# Crystals that contain oxygen: minimum direct gaps

The table holds calculated minimum direct gaps for 10 crystals that contain oxygen. The method was r2SCAN, and the program was GPAW. The mean atomic mass was worked out from the formula. It is not a result of the calculations.

| crystal | minimum direct gap (eV) | mean atomic mass (u) |
|---|---|---|
| ZrHfSn2O6 (P4mm) | 2.39 | 60 |
| HfTi3O8 (Cm) | 3.00 | 38 |
| LuYAl2O6 (R32) | 5.98 | 41 |
| ZrSeO (P4/nmm) | 1.02 | 62 |
| GeSnO4 (P321) | 2.96 | 43 |
| CaCO3 (P321) | 5.96 | 20 |
| ScPb2BiO6 (Amm2) | 0.16 | 76 |
| MgZn2O3 (Cm) | 1.97 | 34 |
| SrTi2PbO6 (I4mm) | 2.47 | 49 |
| SnSiO4 (Pnc2) | 3.41 | 35 |

Sort the crystals by mean atomic mass. The minimum direct gap then mostly falls. So a higher mean atomic mass tends to mean a smaller minimum direct gap. LuYAl2O6 has a higher mean atomic mass than MgZn2O3 (41 u against 34 u). Yet its minimum direct gap is larger: 5.98 eV against 1.97 eV. LuYAl2O6 has the largest minimum direct gap in the table, 5.98 eV. The smallest minimum direct gap belongs to ScPb2BiO6, with 0.16 eV.

The calculations say nothing about whether each crystal can actually be made. Some of them exist only on paper.